Debye temperature and minimum direct gap of crystals of space group C2

The Debye temperature and minimum direct gap of 7 crystals of space group C2 were calculated with PBEsol, using VASP, and are given in the table. Whether each crystal can be made is not shown by calculations of this kind, and some are known only on paper.

```
crystal,elastic Debye temperature (K),minimum direct gap (eV)
TaNb3N4,752.8,0.651
Li2Ga2TeO3,239.7,1.929
Li2Ga2TeSe3,218.0,1.951
Li2Ga2TeS3,274.5,2.489
Ga3AsP2O12,355.2,3.808
Zr2HfO6,195.5,4.713
LuScSi2O7,542.3,4.853
```

Debye temperature spans from 195.5 K for Zr2HfO6 to 752.8 K for TaNb3N4. Minimum direct gap and Debye temperature are not clearly related here. Crystals that contain gallium (4 of them) average 271.9 K in Debye temperature. The others average 496.9 K.